The table below gives the calculated band gaps of 15 crystals that contain oxygen, obtained with PW91 in VASP 6.6.1. The crystal structures had been relaxed beforehand with r2SCAN. The mean atomic mass column is derived from the formula and is not a result of the runs. Bear in mind that some of these crystals exist only on paper, and calculations of this kind do not tell us which can be made.

```
crystal                    band gap (eV)  mean atomic mass (u)
La3Ta2N3O4 (I-4m2)                 0.000                    74
BaAl2Pb3Bi2O12 (I4mm)              0.000                    71
SrTaO3 (cubic perovskite)          0.000                    63
ZrHf3O8 (Amm2)                     4.430                    63
ZrHf3O8 (P-1)                      4.449                    63
Sr3Ta2NbO9 (P-3m1)                 0.000                    57
Ba3Zr2SnO9 (Cmmm)                  3.691                    57
Hf2TiO6 (P-3m1)                    1.812                    56
HfSn3O8 (P-42m)                    1.922                    55
Ba2SrZr2SnO9 (Cmmm)                3.708                    54
Ba2YCu3O7 (Pmmm)                   0.000                    51
TiWO4 (Cm)                         0.000                    49
Ta2Al3N3O4 (I-4m2)                 0.000                    46
Y2Zr2O7 (Fd-3m)                    2.901                    43
ScAlO3 (C2/c)                      4.002                    24
```

The mean band gap is 3.836 eV for the 5 crystals that contain zirconium and 0.774 eV for the others. The values give no clear sign that mean atomic mass and band gap are connected in this set.